For 9 crystals that contain antimony, the table gives transverse speed of sound, longitudinal speed of sound and estimated Vickers hardness as calculated with MACE-MPA-0 in MACE.

| crystal | structure | transverse speed of sound (km/s) | longitudinal speed of sound (km/s) | estimated Vickers hardness (GPa) |
|---|---|---|---|---|
| Al2In5Sb7 | R3m | 1.898 | 3.6 | 2.79 |
| In3SbP2 | Imm2 | 2.118 | 4.1 | 3.38 |
| Al2GaBSb4 | Pmm2 | 2.222 | 4.3 | 3.60 |
| Al4In2Sb3As3 | Cm | 2.310 | 4.4 | 3.67 |
| Al2Ga3Sb2As3 | R3m | 2.361 | 4.4 | 3.90 |
| Al2GaSb2As | Imm2 | 2.469 | 4.5 | 4.07 |
| GaBSbAs | R3m | 2.567 | 4.7 | 5.46 |
| Al3SbAsP | Imm2 | 3.083 | 5.8 | 5.06 |
| GaB3SbP3 | R3m | 3.093 | 6.2 | 6.26 |

The estimated Vickers hardness is highest for GaB3SbP3 and lowest for Al2In5Sb7, at 6.26 GPa and 2.79 GPa. As a rule, where the estimated Vickers hardness is higher, the transverse speed of sound is higher too.

Exceptions exist. For GaBSbAs, the estimated Vickers hardness is 5.46 GPa and the transverse speed of sound 2.567 km/s, for Al3SbAsP they are 5.06 GPa and 3.083 km/s, so the estimated Vickers hardness of GaBSbAs is higher while its transverse speed of sound is lower. The 3 crystals that contain indium have a mean estimated Vickers hardness of 3.28 GPa, the others one of 4.72 GPa.